Mean nearest-neighbour distance, work function and density of states near the Fermi level of films with (101) faces

For 11 films with (101) faces, the mean nearest-neighbour distance, work function and density of states near the Fermi level were obtained from PBEsol calculations carried out in the unnamed code, and the results are compiled below.

| crystal | crystal structure | film | mean nearest-neighbour distance (Å) | work function (eV) | DOS within 0.2 eV of the Fermi level (states/eV per atom) |
|---|---|---|---|---|---|
| Sc2Sb(101) | – | 7 Å, Sc at the surface | 2.83 | 2.623 | 1.31 |
| Th4AgHg(101) | – | 9 Å, Hg at the surface | 3.07 | 3.548 | 1.39 |
| TiNb2Mo3(101) | P4/mmm | 12.0 Å | 2.65 | 3.756 | 1.12 |
| V8Au(101) | I4/mmm | 8.7 Å | 2.41 | 3.805 | 1.41 |
| V8Pt(101) | – | 11 Å, V at the surface | 2.46 | 3.830 | 1.11 |
| ScCo2Sn3(101) | – | 8 Å, Sc at the surface | 2.55 | 3.857 | 0.76 |
| Ti5AlSb2(101) | I4/mcm | 9.2 Å | 2.70 | 3.916 | 1.24 |
| Ta3WMo2(101) | P4/mmm | 6.1 Å | 2.63 | 3.944 | 0.86 |
| FeBi2(101) | I4/mcm | 10.9 Å | 2.65 | 4.020 | 0.95 |
| CoCuSn4(101) | P4/mmm | 14.4 Å | 2.65 | 4.280 | 0.50 |
| W2SiGe3(101) | – | 12 Å, Si at the surface | 2.63 | 5.057 | 0.43 |

As a general tendency, crystals whose density of states near the Fermi level is higher have a smaller work function. One counterexample is found in V8Au(101), whose density of states near the Fermi level is higher than that of Sc2Sb(101) (1.41 states/eV per atom against 1.31 states/eV per atom) while its work function is larger (3.805 eV against 2.623 eV). Ti5AlSb2(101) and V8Pt(101) do not follow the tendency either. With 1.24 states/eV per atom against 1.11 states/eV per atom, the density of states near the Fermi level of Ti5AlSb2(101) is higher, but its work function is larger (3.916 eV against 3.830 eV). With 5.057 eV, the work function of W2SiGe3(101) is the largest in the set. The smallest work function, 2.623 eV, is calculated for Sc2Sb(101).